The table below lists the mean nearest-neighbour distance, ionisation energy, minimum direct gap and electron affinity of 14 films with (111) faces, which we calculate with r2SCAN in VASP.

```
crystal        crystal structure                              film  mean nearest-neighbour distance (Å)  ionisation energy (eV)  minimum direct gap (eV)  electron affinity (eV)
CdF2(111)               fluorite                            15.6 Å                                2.341                   8.592                     4.11                    4.76
CaCl2(111)              fluorite                             3.8 Å                                2.943                   7.692                     5.85                    2.01
BaCl2(111)              fluorite                             8.5 Å                                3.149                   7.411                     6.26                    1.29
Cs2SnBr6(111)              Fm-3m                             6.2 Å                                2.879                   6.591                     2.26                    4.33
K2PtBr6(111)               Fm-3m                             6.1 Å                                2.688                   6.571                     1.87                    4.75
Si3Br(111)                     –  9 Å, H-capped, Br at the surface                                2.289                   5.519                     1.83                    4.42
Ag2O(111)                  Pn-3m                            11.1 Å                                2.060                   5.082                     0.56                    4.52
Cu2O(111)                  Pn-3m                             9.8 Å                                1.839                   4.849                     0.70                    4.15
Li2Se(111)          antifluorite                            13.7 Å                                2.569                   4.779                     3.82                    1.03
Mg3P2(111)                 Pn-3m                            13.8 Å                                2.543                   4.284                     1.68                    2.61
Mg2Sn(111)          antifluorite                             3.9 Å                                2.865                   3.794                     1.11                    3.10
Mg2Si(111)          antifluorite                             3.7 Å                                2.692                   3.655                     1.43                    2.50
K2S(111)            antifluorite                            17.0 Å                                3.205                   3.333                     2.66                    0.76
Rb2S(111)           antifluorite                             4.5 Å                                3.372                   2.964                     2.31                    0.86
```

Most crystals that have a larger mean nearest-neighbour distance show a smaller electron affinity. The tendency does not hold for Cs2SnBr6(111) and Li2Se(111). With 2.879 Å against 2.569 Å, Cs2SnBr6(111) has the larger mean nearest-neighbour distance, yet its electron affinity (4.33 eV) is larger than that of Li2Se(111) (1.03 eV). The mean nearest-neighbour distance of K2PtBr6(111) (2.688 Å) is close to that of Mg2Si(111) (2.692 Å), while their electron affinities differ clearly: 4.75 eV against 2.50 eV.